## Table of layer spacing, mean nearest-neighbour distance and interlayer binding energy for sheets that contain indium

Listed below are the layer spacing, mean nearest-neighbour distance and interlayer binding energy of 7 sheets that contain indium. All values were calculated with PET-OMat-S+D3(BJ) in UPET.

```
crystal                          form  layer spacing (Å)  mean nearest-neighbour distance (Å)  binding energy of the two layers (J/m²)
AlInO3             parallel, O over O             8.0088                                 1.98                                   0.2170
GaInS2      parallel, S over a hollow             7.8678                                 2.45                                   0.2844
GaInSeS          parallel, Se over In             8.0256                                 2.51                                   0.2940
InS            turned 180°, S over In             8.0738                                 2.54                                   0.2921
InSe       parallel, Se over a hollow             8.2985                                 2.66                                   0.3014
InTe             parallel, Te over In             8.6830                                 2.82                                   0.3046
InSbTeSe2        parallel, Te over In             9.6587                                 2.85                                   0.3815
```

Crystals with a larger mean nearest-neighbour distance tend to have a larger layer spacing. Against this tendency, GaInS2 has a larger mean nearest-neighbour distance than AlInO3 (2.45 Å and 1.98 Å) and still a smaller layer spacing (7.8678 Å and 8.0088 Å). The mean nearest-neighbour distance ranges from 1.98 Å for AlInO3 to 2.85 Å for InSbTeSe2.